Using VASP and the PBE method, we computed the Poisson's ratio and density of states near the Fermi level for 20 crystals that contain molybdenum, and the table gathers them in one place.

```
crystal       structure  Poisson's ratio  DOS within 0.2 eV of the Fermi level (states/eV per atom)
WMoSi2Ge2          P4mm             0.17                                                        0.2
MoC             WC type             0.21                                                        0.2
Zn3Mo        Cu3Au type             0.27                                                        0.3
Ta2OsMo         Heusler             0.28                                                        0.3
TaMoN2             Pmm2             0.27                                                        0.4
VMoH                 Cm             0.33                                                        0.4
NbWMo2          Heusler             0.31                                                        0.5
TaMoC2           P4/mmm             0.26                                                        0.5
PtIrWMo            Pmm2             0.26                                                        0.5
WMo                Cmme             0.29                                                        0.6
Mo2AsP           Pmn2_1             0.27                                                        0.6
V2Mo        cubic Laves             0.34                                                        0.6
MoC           rock salt             0.29                                                        0.6
TaMo               Cmmm             0.35                                                        0.7
TiAl5CoMo        P4/mmm             0.29                                                        0.7
NiMo3        Cu3Au type             0.35                                                        0.9
TiMo3              Cmmm             0.32                                                        0.9
NiMoSi     half-Heusler             0.39                                                        0.9
TaMoSi2            R-3m             0.39                                                        0.9
TiTaMo2         Heusler             0.39                                                        1.2
```

There is a general tendency in the table for a higher Poisson's ratio to go along with a higher density of states near the Fermi level. The tendency does not hold everywhere. Compared with Mo2AsP, VMoH has a higher Poisson's ratio (0.33 against 0.27) but a lower density of states near the Fermi level (0.4 states/eV per atom against 0.6 states/eV per atom). Likewise, when Ta2OsMo is compared with TaMoC2, the Poisson's ratio is higher for Ta2OsMo (0.28, against 0.26 for TaMoC2), but the density of states near the Fermi level of Ta2OsMo is lower than that of TaMoC2, with 0.3 states/eV per atom against 0.5 states/eV per atom. Of the crystals in the table, 3 contain carbon. Their mean Poisson's ratio is 0.25, against 0.31 for the others.